# Density, volume per atom and formation energy for a set of crystals of space group F-43m

Calculations with PBEsol in VASP provide the density, volume per atom and formation energy of the 17 crystals of space group F-43m shown in the table below.

```
crystal     density (g/cm³)  volume per atom (Å³)  formation energy (eV/atom)
GaAlSb2                4.88                 28.95                     -0.1114
CaLiTl2                7.62                 24.82                     -0.2531
GaAlAs2                4.49                 22.81                     -0.3710
EuCdHgPd              11.01                 21.54                     -0.4578
Cd2AuSn               10.49                 21.38                      0.0524
ScAlCdAg               6.62                 18.32                     -0.2503
SrSeO4                 3.68                 17.34                     -1.4366
Li2AuSb                8.02                 17.22                     -0.5553
SrCaHfPbO6             7.13                 14.19                     -2.5249
LaAgPbTeO6             7.99                 14.08                     -1.4448
CaHfFe4                8.74                 14.00                      0.0169
MnNiPtGe              11.90                 13.30                     -0.2283
Zn4TeO7                5.27                 13.17                     -1.2836
LiLaHfTiO6             6.30                 12.34                     -3.1595
Ni2CuAg                9.82                 12.21                      0.2273
TiNbCo4                8.74                 11.92                     -0.2755
TiAlCo4                7.49                 11.48                     -0.3404
```

No clear relation between the density and the volume per atom is evident in this table. Two quantities determine the density: the mean atomic mass and the volume per atom. The former divided by the latter, in u and Å³, and multiplied by 1.6605, gives the density in g/cm³. A mean volume per atom of 11.91 Å³ is found for the 3 crystals that contain titanium, as against 18.09 Å³ for the rest of the table. The volume per atom ranges from 11.48 Å³ for TiAlCo4 to 28.95 Å³ for GaAlSb2. A similar density does not guarantee a similar volume per atom: CaLiTl2 and TiAlCo4, at 7.62 g/cm³ and 7.49 g/cm³, have a volume per atom of 24.82 Å³ and 11.48 Å³ respectively.